### The minimum optical phonon frequency, mean nearest-neighbour distance and maximum zone-centre phonon frequency without LO shift of crystals that contain selenium from calculation

We calculated the minimum optical phonon frequency, mean nearest-neighbour distance and maximum zone-centre phonon frequency without LO shift of 16 crystals that contain selenium with PET-OMAD-S in UPET 0.3.1. The table collects the results.

\begin{tabular}{lrrr}
\hline
crystal & min. optical phonon at Γ (cm⁻¹) & mean nearest-neighbour distance (Å) & max. phonon at Γ, no LO shift (cm⁻¹) \\
\hline
CdSnSe2 (P4/mmm) & 37.7 & 2.88 & 133.42 \\
Cd5PbSe6 (P-3m1) & 28.7 & 2.83 & 156.88 \\
GaGe2Sb3Te4Se4 (Cm) & -72.2 & 2.70 & 198.36 \\
NiSe2 (Pa-3) & 96.0 & 2.41 & 220.01 \\
Zn6TeSe5 (R3) & 48.3 & 2.46 & 221.83 \\
InTlSe2 (I4/mcm) & 17.7 & 2.87 & 227.29 \\
GaCuTeSe (Cc) & 54.3 & 2.44 & 228.47 \\
Zn3HgSe4 (P3m1) & 25.0 & 2.46 & 231.30 \\
MgCd7Te5Se3 (Cm) & 26.1 & 2.70 & 241.25 \\
Mg2Hg2Te3Se (Fmm2) & 14.8 & 2.69 & 267.23 \\
CdHg2SeS2 (Cmc2\_1) & 22.9 & 2.55 & 280.69 \\
Zn6Se5S (Cm) & 54.3 & 2.39 & 295.11 \\
Ti2Ge2SeS (P4mm) & 111.3 & 2.59 & 318.02 \\
CdAg2SiSe4 (I-42m) & 33.8 & 2.42 & 397.33 \\
Be2TeSe (I-42d) & 104.3 & 2.29 & 566.14 \\
WSeO6 (P4mm) & -175.0 & 1.72 & 984.66 \\
\hline
\end{tabular}

The crystals with a larger mean nearest-neighbour distance mostly have a lower maximum zone-centre phonon frequency without LO shift. Mg2Hg2Te3Se runs against this tendency: its mean nearest-neighbour distance is larger than that of NiSe2 (2.69 Å vs. 2.41 Å), but its maximum zone-centre phonon frequency without LO shift is higher (267.23 cm⁻¹ vs. 220.01 cm⁻¹). Among these crystals, CdSnSe2 has the largest mean nearest-neighbour distance, at 2.88 Å, and WSeO6 the smallest mean nearest-neighbour distance, at 1.72 Å. In the table, imaginary frequencies appear with a negative sign. Such a mode means that the structure is not stable as given.